A table of mean nearest-neighbour distance, elastic constant C11 and elastic constant C33 for crystals that contain silver

The values in the table are the mean nearest-neighbour distance, elastic constant C11 and elastic constant C33 of 16 crystals that contain silver, each calculated with PET-MAD-S 1.6 in UPET 0.3.1.

```
crystal      structure  mean nearest-neighbour distance (Å)  C11 (GPa)  C33 (GPa)
TaAg2           P6_422                                2.803     256.82      252.8
Al12CuAgIr2       P3m1                                2.536     167.10      170.7
CuAgSn             R3m                                2.689     102.82      149.3
Ag3Au           P4/mmm                                2.909     135.92      114.8
InCuAg2          I-4m2                                2.849      95.46      104.6
YAgS2          P-42_1m                                2.639     111.13      103.7
CaAg2IN         P4/mmm                                2.491      90.78       96.3
Cu2AgSbS4        I-42m                                2.344      87.00       83.0
ScAgS2           I-42d                                2.477      61.82       64.1
InAgS2           I-42d                                2.501      63.55       59.9
LiLa2MgAg4      P4/mmm                                3.117      30.40       55.7
MgAg2GeSe4         I-4                                2.472      59.20       55.3
Li4AgI5         I4/mmm                                2.983      45.82       43.4
Ba2Ag2SeC        P-6m2                                2.750      72.67       40.5
AgBiTe2            R3m                                2.888      24.69       39.0
Sc3AgAs2Te2      P-4m2                                2.699      37.21       31.7
```

Crystals with a higher elastic constant C11 mostly had a higher elastic constant C33 as well. The tendency did not hold for Ba2Ag2SeC and LiLa2MgAg4. Although Ba2Ag2SeC had the higher elastic constant C11, 72.67 GPa against 30.40 GPa, its elastic constant C33 was lower (40.5 GPa against 55.7 GPa).

Not all of these crystals were necessarily makeable, and calculations like these could not tell. Some existed only on paper.